# Table of mean nearest-neighbour distance, minimum direct gap and density, crystals that contain phosphorus

For 12 crystals that contain phosphorus, the mean nearest-neighbour distance, minimum direct gap and density were calculated in VASP with SCAN. The results are tabulated here. The mean atomic mass is not a calculated result. It follows from the formula.

<table>
<tr><th>crystal</th><th>mean nearest-neighbour distance (Å)</th><th>mean atomic mass (u)</th><th>minimum direct gap (eV)</th><th>density (g/cm³)</th></tr>
<tr><td>In3AsP2 (P3m1)</td><td>2.56</td><td>80</td><td>0.535</td><td>5.045</td></tr>
<tr><td>Ga2In2As3P (P3m1)</td><td>2.48</td><td>78</td><td>0.265</td><td>5.229</td></tr>
<tr><td>InBPN (R3m)</td><td>1.81</td><td>43</td><td>0.301</td><td>5.126</td></tr>
<tr><td>GaB2PN2 (P3m1)</td><td>1.65</td><td>25</td><td>1.504</td><td>4.280</td></tr>
<tr><td>Mg2PCl (P3m1)</td><td>2.49</td><td>29</td><td>2.351</td><td>2.231</td></tr>
<tr><td>ZnGeP2 (I-42d)</td><td>2.34</td><td>50</td><td>1.605</td><td>4.181</td></tr>
<tr><td>Ga4InP5 (R3m)</td><td>2.37</td><td>55</td><td>1.462</td><td>4.293</td></tr>
<tr><td>GaP (wurtzite)</td><td>2.36</td><td>50</td><td>1.678</td><td>4.135</td></tr>
<tr><td>LaZnPO (P4/nmm)</td><td>2.41</td><td>63</td><td>0.887</td><td>5.809</td></tr>
<tr><td>AlBP2 (R3m)</td><td>2.08</td><td>25</td><td>1.925</td><td>2.605</td></tr>
<tr><td>AlPS4 (I-4)</td><td>2.08</td><td>31</td><td>3.073</td><td>2.289</td></tr>
<tr><td>Al6As3P2N (P3m1)</td><td>2.28</td><td>39</td><td>0.545</td><td>3.241</td></tr>
</table>

In most cases, the density is lower where the minimum direct gap is larger. GaB2PN2 has a larger minimum direct gap than Al6As3P2N (1.504 eV against 0.545 eV). Its density is nevertheless higher: 4.280 g/cm³ against 3.241 g/cm³. LaZnPO compared with In3AsP2 is an exception too. Although the minimum direct gap of LaZnPO is larger (0.887 eV against 0.535 eV), its density is higher: 5.809 g/cm³ against 5.045 g/cm³.